### Crystals that contain cobalt: calculated degree of spin polarisation near the Fermi level, maximum atomic spin moment and density of states near the Fermi level

This table holds calculated values, not measured ones: the degree of spin polarisation near the Fermi level, maximum atomic spin moment and density of states near the Fermi level of 19 crystals that contain cobalt, obtained with WC in Quantum ESPRESSO. For the structures themselves I relied on a prior relaxation with PBE. The column for mean atomic mass needs no calculation. It follows from the formula of each crystal.

| crystal | structure | degree of spin polarisation (%) | mean atomic mass (u) | max. spin moment of an atom (μB) | DOS within 0.2 eV of the Fermi level (states/eV per atom) |
|---|---|---|---|---|---|
| MnFeCo3Ni3 | P4mm | 40.21 | 58 | 3.035 | 1.006 |
| Fe5Co4Pt | P4/mmm | 53.28 | 71 | 2.905 | 0.662 |
| Fe5Co4Ni | P4/mmm | 65.84 | 57 | 2.838 | 0.873 |
| FeCo2Pt2 | I4/mmm | 57.44 | 113 | 2.767 | 0.897 |
| FeCo3 | P-6m2 | 65.75 | 58 | 2.562 | 0.976 |
| CoRh | CsCl type | 80.78 | 81 | 2.189 | 1.500 |
| Co4N | Pm-3m | 81.40 | 50 | 1.793 | 1.360 |
| Co2NiCu3 | P4/mmm | 61.19 | 61 | 1.784 | 1.099 |
| Co3Ru | P-6m2 | 33.68 | 69 | 1.767 | 1.186 |
| CoCu | WC type | 67.56 | 61 | 1.715 | 1.022 |
| AlCo3 | P-6m2 | 37.39 | 51 | 1.700 | 0.784 |
| MnCoB2 | Pmn2_1 | 47.23 | 34 | 1.649 | 0.510 |
| MnFe2Co | P3m1 | 4.57 | 56 | 1.300 | 1.289 |
| ZnCo3N | Pm-3m | 42.61 | 51 | 0.962 | 1.002 |
| Cr6CoCu | P-6m2 | 13.85 | 54 | 0.653 | 1.506 |
| V6CoCu | P-6m2 | 3.06 | 54 | 0.637 | 1.530 |
| Mn3CoSi4 | R3 | 19.15 | 42 | 0.613 | 0.666 |
| Al2CoNi | P4/mmm | 16.98 | 43 | 0.501 | 0.517 |
| HfCoNiSi2 | I-4m2 | 3.16 | 70 | 0.197 | 0.755 |

As a tendency, the maximum atomic spin moment and the degree of spin polarisation near the Fermi level rise together in this table. The tendency does not hold for MnFeCo3Ni3 and CoCu. The maximum atomic spin moment of MnFeCo3Ni3 is 3.035 μB and that of CoCu is 1.715 μB, but the degree of spin polarisation near the Fermi level of MnFeCo3Ni3, 40.21 %, is lower than the 67.56 % of CoCu. The tendency is likewise broken by Fe5Co4Pt and Co4N: the maximum atomic spin moment is larger for Fe5Co4Pt (2.905 μB) than for Co4N (1.793 μB), but the degree of spin polarisation near the Fermi level is lower for Fe5Co4Pt (53.28 %) than for Co4N (81.40 %).